# The lattice parameters a of crystals of space group P1 that contain oxygen

Calculations with PET-OMat-S+D3(BJ), run in UPET, supply the lattice parameters a of the 7 crystals of space group P1 that contain oxygen in the table. The calculations play no part in the mean atomic mass, which the formula already gives.

```
crystal       a (Å)  mean atomic mass (u)
H17C20N2ClO4   5.51                  8.75
Ta3NbO10       4.89                 56.84
ScInSiGeO7     4.84                 33.86
Ta3VO10        4.83                 53.84
YInSiGeO7      4.82                 37.86
TaV3O10        4.74                 35.27
HfSiCO6        4.34                 34.95
```

H17C20N2ClO4 has the largest lattice parameter a in the table, 5.51 Å, and HfSiCO6 the smallest, 4.34 Å. The mean atomic mass varies from crystal to crystal without any evident link to the lattice parameter a. ScInSiGeO7 and Ta3VO10 have nearly the same lattice parameter a, 4.84 Å and 4.83 Å, but their mean atomic mass differs clearly: 33.86 u against 53.84 u. Whether all of these crystals can be made is a question that calculations of this kind do not answer, and some of them exist only on paper.